This table gives defect formation energy and maximum gap near the Fermi level for 12 silicon vacancies. Calculations done in GPAW 26.7.0 at the PBEsol level.

| crystal | crystal structure | defect | defect formation energy (eV) | max. gap near the Fermi level (eV) |
|---|---|---|---|---|
| Si3SnC4 | Cm | Si vacancy (site 3 of 3), cell of 31 atoms | 7.0 | 2.0 |
| Ge2SiN4 | P2_1/m | Si vacancy, cell of 27 atoms | 11.7 | 1.9 |
| SrSi2 | Pnma | Si vacancy (site 2 of 3), cell of 23 atoms | 1.2 | 0.3 |
| ScInSi2O7 | C2 | Si vacancy, cell of 32 atoms | 15.2 | 2.8 |
| Si2CO6 | C2 | Si vacancy, cell of 35 atoms | 14.5 | 4.9 |
| Si2Ge3SnN8 | Imm2 | Si vacancy, cell of 27 atoms | 8.8 | 1.9 |
| Si3Ge3N8 | Imm2 | Si vacancy (6-fold site), cell of 27 atoms | 8.9 | 1.8 |
| SiGeN2O | Cm | Si vacancy, cell of 29 atoms | 12.9 | 2.3 |
| SiC | R3m | Si vacancy (site 3 of 5), cell of 39 atoms | 7.3 | 0.6 |
| Si4SnC5 | Cm | Si vacancy (site 1 of 4), cell of 29 atoms | 8.1 | 0.6 |
| Si7SnC8 | Cm | Si vacancy (site 3 of 7), cell of 31 atoms | 7.0 | 1.0 |
| Si3Ge | R3m | Si vacancy (next to 3 Ge and 1 Si), cell of 27 atoms | 2.9 | 0.3 |

Trend: larger maximum gap near the Fermi level, higher defect formation energy. It holds for most rows, not all. One case that does not fit: the Si vacancy in Si3SnC4 against the Si vacancy in Si3Ge3N8. The maximum gap near the Fermi level of the Si vacancy in Si3SnC4 is larger (2.0 eV against 1.8 eV). Its defect formation energy is lower (7.0 eV against 8.9 eV). Average defect formation energy: 14.2 eV over the 3 crystals that contain oxygen, 7.0 eV over all others. The defect formation energy of the Si vacancy in ScInSi2O7 is the highest here, 15.2 eV. That of the Si vacancy in SrSi2 is the lowest, 1.2 eV.

Defect energies are for atoms exchanged with the pure elements. The defects carry no charge.